## Debye temperature and longitudinal speed of sound of crystals of four elements

The following table contains calculated values of Debye temperature and longitudinal speed of sound for 14 crystals of four elements. The calculations were carried out in UPET 0.3.1 with PET-OMAD-S.

```
crystal	structure	elastic Debye temperature (K)	longitudinal speed of sound (km/s)
Y2GaSn2Sb	Amm2	213.4	3.75
Sc3GaIn4N8	P3m1	413.6	6.12
MgAg2SnSe4	I-42m	184.1	3.62
BaSrAlGa3	P3m1	261.0	3.96
Ga7Sb3As2P2	P1	296.6	4.52
MgZnAu2Pt8	Cm	231.5	3.89
AlGa2In3As6	P31m	267.7	4.34
LaAuBiSb	Pmm2	176.9	3.10
Cd2Hg3Se2S3	R3m	162.1	3.29
Al3GaSb2As2	R3m	295.9	4.70
NbMo2CN2	P3m1	668.4	7.86
Li6CrSiO8	Pm	580.7	6.65
NbAg3Te3S	R3m	156.9	2.68
ZrHf2Ti2N5	C2/m	590.0	6.88
```

In general, the Debye temperature tends to be higher where the longitudinal speed of sound is higher. This is a tendency, not a strict rule. The trend does not hold everywhere. Compared with LaAuBiSb, Cd2Hg3Se2S3 has a higher longitudinal speed of sound (3.29 km/s against 3.10 km/s), but its Debye temperature is lower (162.1 K against 176.9 K). The highest longitudinal speed of sound in the table is found for NbMo2CN2 (7.86 km/s), and the lowest longitudinal speed of sound for NbAg3Te3S (2.68 km/s). A mean longitudinal speed of sound of 6.95 km/s is found for the 3 crystals that contain nitrogen, and one of 4.05 km/s for all the others.